### Results for films that contain cobalt: net spin moment per atom and density of states near the Fermi level

This table contains 6 films that contain cobalt. Their net spin moment per atom and density of states near the Fermi level were not taken from experiment but calculated with PBEsol in GPAW 26.7.0 with local orbitals.

| crystal | crystal structure | film | net moment per atom (μB) | DOS within 0.2 eV of the Fermi level (states/eV per atom) |
|---|---|---|---|---|
| Al2Co(11-20) | CdI2 type | 6.9 Å | 0.26 | 0.8 |
| CoCu4(100) | C2/m | 11.0 Å | 0.31 | 0.8 |
| CoAg(11-20) | WC type | 6.7 Å | 0.83 | 1.2 |
| MnGaCo2(110) | Heusler | 6.0 Å | 1.14 | 1.0 |
| CoPt(11-20) | WC type | 5.4 Å | 1.17 | 1.4 |
| FeCoPt2(110) | Pmmm | 4.3 Å | 1.49 | 1.1 |

For most crystals in the table, a larger net spin moment per atom is accompanied by a higher density of states near the Fermi level. Against this tendency, the density of states near the Fermi level of MnGaCo2(110) (1.0 states/eV per atom) is lower than that of CoAg(11-20) (1.2 states/eV per atom), even though the net spin moment per atom of MnGaCo2(110) (1.14 μB) is larger than that of CoAg(11-20) (0.83 μB). The net spin moment per atom ranges from 0.26 μB for Al2Co(11-20) to 1.49 μB for FeCoPt2(110).